**Maximum shift of a host atom and outward shift of the neighbours in a set of arsenic vacancies**

This table covers 13 arsenic vacancies. For each crystal it gives the maximum shift of a host atom and outward shift of the neighbours. The values come from calculations with PBEsol, run in VASP.

| crystal | crystal structure | defect | max. shift of a host atom (Å) | mean outward shift of neighbours (Å) |
|---|---|---|---|---|
| Ga3In2As4P | R3m | As vacancy (site 4 of 4), cell of 29 atoms | 0.65 | -0.228 |
| MgSnAs2 | I-42d | As vacancy, cell of 31 atoms | 0.38 | -0.027 |
| Al3GaAs2P2 | Pm | As vacancy (next to 4 Al), cell of 31 atoms | 0.47 | -0.274 |
| Nb2AsC | P6_3/mmc | As vacancy, cell of 31 atoms | 0.04 | 0.016 |
| AlGa6As7 | R3m | As vacancy (site 6 of 7), cell of 41 atoms | 0.56 | -0.266 |
| In3AsP2 | P3m1 | As vacancy, cell of 23 atoms | 0.34 | -0.192 |
| Ag3AsS3 | R3c | As vacancy, cell of 27 atoms | 1.29 | -0.330 |
| Cs2NaAsO4 | P2_1/m | As vacancy, cell of 31 atoms | 0.84 | -0.344 |
| AlGa2InAsP3 | Pm | As vacancy, cell of 31 atoms | 0.88 | -0.269 |
| LaAsTe | Pnma | As vacancy, cell of 23 atoms | 0.11 | 0.018 |
| Ga3SbAsP | P3m1 | As vacancy, cell of 23 atoms | 1.70 | -0.498 |
| As | R-3m | As vacancy, cell of 31 atoms | 0.12 | -0.121 |
| CuAsS | Pnma | As vacancy, cell of 23 atoms | 0.49 | -0.038 |

- Where the outward shift of the neighbours is larger, the maximum shift of a host atom is usually smaller.
- Compare the As vacancy in Ga3In2As4P with the As vacancy in Al3GaAs2P2. The outward shift of the neighbours is larger for the As vacancy in Ga3In2As4P (-0.228 Å against -0.274 Å). The maximum shift of a host atom is larger for the As vacancy in Ga3In2As4P (0.65 Å against 0.47 Å). This runs against the tendency.
- The comparison of the As vacancy in MgSnAs2 with the As vacancy in As also runs against the tendency. The outward shift of the neighbours is -0.027 Å for the As vacancy in MgSnAs2 and -0.121 Å for the As vacancy in As, so it is larger for the As vacancy in MgSnAs2. The maximum shift of a host atom is 0.38 Å for the As vacancy in MgSnAs2 and 0.12 Å for the As vacancy in As, so it is larger for the As vacancy in MgSnAs2.
- The mean outward shift of the neighbours is -0.307 Å for the 5 crystals that contain gallium. It is -0.127 Å for all other crystals.
- No crystal in the table has an outward shift of the neighbours above that of the As vacancy in LaAsTe, which is 0.018 Å. None has an outward shift of the neighbours below that of the As vacancy in Ga3SbAsP, which is -0.498 Å.